This step of the workflow collects the substitution energy and distance to the site's neighbours of 7 point defects in crystals that contain barium, each calculated with r2SCAN using the unnamed plane-wave code.

| crystal | crystal structure | defect | substitution energy (eV) | mean distance to neighbours (Å) |
|---|---|---|---|---|
| Ba2MgGa7 | P-4m2 | Sn-doped, cell of 40 atoms | -0.077 | 2.778 |
| BaZn2P2 | I4/mmm | As-doped, cell of 25 atoms | 0.035 | 2.548 |
| Ba3P | P6_3/mcm | Sr-doped, cell of 24 atoms | 0.048 | 3.037 |
| BaAgBi | P6_3/mmc | Sr-doped, cell of 24 atoms | 0.277 | 3.658 |
| BaCu6As2 | P4/mmm | Ge-doped, cell of 36 atoms | 0.876 | 2.439 |
| BaRuO3 | R-3m | N-doped, cell of 30 atoms | 2.342 | 1.786 |
| Ba2CaWO6 | I4/m | K-doped, cell of 30 atoms | 4.698 | 3.017 |

The highest substitution energy in the table belongs to K-doped Ba2CaWO6 (4.698 eV), and the lowest to Sn-doped Ba2MgGa7 (-0.077 eV). For these crystals, the distance to the site's neighbours does not follow the substitution energy in any clear way.